## Minimum optical phonon frequency, Young's modulus and bulk modulus of crystals of space group Cmmm

The minimum optical phonon frequency, Young's modulus and bulk modulus of 9 crystals of space group Cmmm were calculated with PET-OMat-S, using UPET, and are given in the table.

```
crystal,min. optical phonon at Γ (cm⁻¹),Young's modulus (GPa),bulk modulus (GPa)
TaMoO4,-59,214,201.8
Ni9PdPt2,81,226,199.9
TaNb3O8,33,254,235.7
NbBrN,-229,146,116.0
AlNiCu2,90,113,142.3
FeNi3Si8,72,114,146.5
TiNi2RuSi8,-47,176,140.9
AlIn3Pt2,50,73,91.2
NbAl3C4,136,283,210.9
```

Of all entries, NbAl3C4 has the highest Young's modulus, 283 GPa, and AlIn3Pt2 the lowest Young's modulus, 73 GPa. On the whole, Young's modulus follows bulk modulus: the higher the bulk modulus, the higher the Young's modulus, with exceptions. One exception: the bulk modulus of AlNiCu2 is higher than that of NbBrN, 142.3 GPa against 116.0 GPa, yet its Young's modulus, 113 GPa, is lower than 146 GPa. Likewise, FeNi3Si8 has a higher bulk modulus than TiNi2RuSi8 (146.5 GPa vs. 140.9 GPa) but a lower Young's modulus (114 GPa vs. 176 GPa). Crystals that contain niobium (3 of them) average 228 GPa in Young's modulus. The others average 153 GPa.

Imaginary frequencies are written as negative values here. Any such value means the structure is not stable in this form.